## Overview of surface energy and mean nearest-neighbour distance in films that contain magnesium

For 19 films that contain magnesium, the table gives the surface energy and mean nearest-neighbour distance calculated with SevenNet-0 in SevenNet 0.13.0.

| crystal | crystal structure | film | surface energy (J/m²) | mean nearest-neighbour distance (Å) |
|---|---|---|---|---|
| MgSiN2(11-20) | R3m | 7.7 Å | 0.99 | 1.780 |
| Mg2Ti3O8(100) | C2/m | 9.7 Å | 0.67 | 1.888 |
| MgGeO3(100) | Pnma | 10.3 Å | 1.11 | 1.896 |
| MgZn2O3(010) | Imm2 | 4.8 Å | 0.92 | 1.910 |
| MgF2(100) | rutile | 4.7 Å | 0.68 | 1.935 |
| Mg3Zn2CdO6(10-10) | P31m | 5.0 Å | 1.09 | 1.938 |
| MgHf2O5(001) | Cmcm | 10.5 Å | 1.54 | 1.971 |
| Mg2ZnO3(11-20) | P-3m1 | 4.5 Å | 2.06 | 2.043 |
| MgZnCdO3(11-20) | P3m1 | 9.4 Å | 1.21 | 2.051 |
| Mg4CdO5(010) | Immm | 6.6 Å | 0.70 | 2.144 |
| MgZn3S4(100) | Pmn2_1 | 5.7 Å | 0.48 | 2.311 |
| MgCd2S3(11-20) | P3m1 | 6.1 Å | 0.47 | 2.462 |
| MgCdSe2(11-20) | R-3m | 3.9 Å | 0.29 | 2.571 |
| MgHgSe2(11-20) | R3m | 6.4 Å | 0.32 | 2.575 |
| MgZnCd3Te5(11-20) | R3m | 6.8 Å | 0.21 | 2.748 |
| MgAl5(010) | C2/m | 7.3 Å | 0.68 | 2.772 |
| Mg2Cd3Te5(11-20) | R3m | 9.2 Å | 0.22 | 2.787 |
| MgSnSb2(11-20) | R3m | 6.9 Å | 0.34 | 2.798 |
| Mg2Pb(110) | antifluorite | 19.6 Å | 0.46 | 2.978 |

As a rule, a higher surface energy goes with a smaller mean nearest-neighbour distance in this table, though not in every case. One exception is MgZnCdO3(11-20): its surface energy is higher than that of Mg2Ti3O8(100) (1.21 J/m² against 0.67 J/m²), yet its mean nearest-neighbour distance is larger (2.051 Å against 1.888 Å). For Mg2Ti3O8(100), surface energy is 0.67 J/m² and mean nearest-neighbour distance is 1.888 Å. For MgAl5(010), surface energy is nearly the same at 0.68 J/m², while mean nearest-neighbour distance is clearly different at 2.772 Å.